None of the numbers below were measured. The gap between filled and empty levels and defect formation energy of these 17 point defects in crystals that contain selenium were calculated with LDA in CP2K.

| crystal | crystal structure | defect | gap between filled and empty levels (eV) | defect formation energy (eV) |
|---|---|---|---|---|
| GaCu2BSe4 | I-4 | Ga-on-B antisite, cell of 32 atoms | 0.922 | −0.9 |
| Al4Te2SeS | P3m1 | Se-on-S antisite, cell of 32 atoms | 0.713 | 0.3 |
| Zn2TeSe | R3m | Te-on-Se antisite, +0.5% biaxial strain in the (0001) plane, cell of 28 atoms | 0.647 | 0.4 |
| BiSb3Se6 | – | Bi-on-Sb antisite (site 1 of 3), sheet, cell of 20 atoms | 0.598 | −0.2 |
| CdPb3Te2Se2 | R-3m | Te-on-Se antisite, cell of 32 atoms | 0.268 | 0.4 |
| GeSn2Se5S | Cm | Se-on-Ge antisite, cell of 36 atoms | 0.205 | 0.7 |
| Ge3TeSeS | Cm | Se vacancy, cell of 23 atoms | 0.193 | 2.6 |
| Pb6SeS5 | P-3m1 | Se-on-S antisite (site 2 of 3), cell of 36 atoms | 0.123 | 0.2 |
| Ga2Tl2Te3Se | Fmm2 | Se vacancy, cell of 31 atoms | 0.086 | 2.2 |
| SnSe2 | CdI2 type | Sn vacancy, cell of 26 atoms | 0.049 | 2.8 |
| CdHgSeS | R3m | H interstitial, cell of 29 atoms | 0.000 | 1.0 |
| CdPbTeSe | R3m | Pb vacancy, +3% biaxial strain in the (0001) plane, cell of 27 atoms | 0.000 | 1.6 |
| Sn4Se3S5 | P3m1 | Sn-on-Se antisite (site 3 of 3), cell of 36 atoms | 0.000 | 1.2 |
| Bi3TeSe2 | P3m1 | Se-on-Bi antisite (site 6 of 6), cell of 36 atoms | 0.000 | 1.8 |
| Sb2Te2Se | R-3m | Se vacancy, cell of 34 atoms | 0.000 | 2.0 |
| Cd3HgTe2Se2 | P3m1 | Te vacancy (next to 1 Cd and 3 Hg), cell of 31 atoms | 0.000 | 2.0 |
| Mg5ZnCdSe7 | Imm2 | Mg vacancy (site 3 of 5), cell of 27 atoms | 0.000 | 4.2 |

The Mg vacancy in Mg5ZnCdSe7 has the highest defect formation energy in the table, at 4.2 eV, and the Ga-on-B antisite in GaCu2BSe4 the lowest, at −0.9 eV. A higher defect formation energy mostly comes with a smaller gap between filled and empty levels. The Se vacancy in Ge3TeSeS and the H interstitial in CdHgSeS go against this trend. The Se vacancy in Ge3TeSeS has the higher defect formation energy (2.6 eV against 1.0 eV), yet its gap between filled and empty levels is larger, at 0.193 eV against 0.000 eV. The defect energies are for neutral defects, with atoms exchanged with the pure elements.